Fermi velocity and density of states near the Fermi level were calculated for 17 crystals of two elements with revPBE in FLEUR and are collected below. Input structures: relaxed with PBEsol. The mean atomic mass needs no calculation and is given from the formula.

| crystal | mean atomic mass (u) | mean Fermi velocity (×10⁵ m/s) | DOS within 0.2 eV of the Fermi level (states/eV per atom) |
|---|---|---|---|
| Pt2Si (I4/mmm) | 139.4 | 10.6 | 0.25 |
| NiB (Cmcm) | 34.8 | 4.5 | 0.29 |
| CuSn (NiAs type) | 91.1 | 11.8 | 0.31 |
| AuSn (NiAs type) | 157.8 | 11.5 | 0.33 |
| NbW3 (Cmmm) | 161.1 | 7.5 | 0.41 |
| MgAl (R-3m) | 25.6 | 11.8 | 0.42 |
| GaP (rock salt) | 50.3 | 8.1 | 0.53 |
| MoN (WC type) | 55.0 | 6.3 | 0.54 |
| NiTe (NiAs type) | 93.1 | 4.8 | 0.61 |
| NbMo (Cmme) | 94.4 | 6.5 | 0.64 |
| WN (wurtzite) | 98.9 | 4.0 | 0.67 |
| CoAg3 (Cmmm) | 95.6 | 4.5 | 0.71 |
| HfN (WC type) | 96.2 | 3.5 | 0.75 |
| LaGa (Cmcm) | 104.3 | 2.3 | 0.89 |
| RuW (P4/mmm) | 142.5 | 6.2 | 0.96 |
| YZn (CsCl type) | 77.1 | 2.9 | 1.14 |
| Hf2Ni (antifluorite) | 138.6 | 2.6 | 1.54 |

Where the density of states near the Fermi level is higher, the Fermi velocity is mostly lower. Exception: GaP has the higher density of states near the Fermi level (0.53 states/eV per atom vs 0.29 states/eV per atom for NiB), but its Fermi velocity is higher (8.1 ×10⁵ m/s vs 4.5 ×10⁵ m/s). 3 crystals contain nickel. Their mean Fermi velocity is 4.0 ×10⁵ m/s, against 7.0 ×10⁵ m/s for the rest.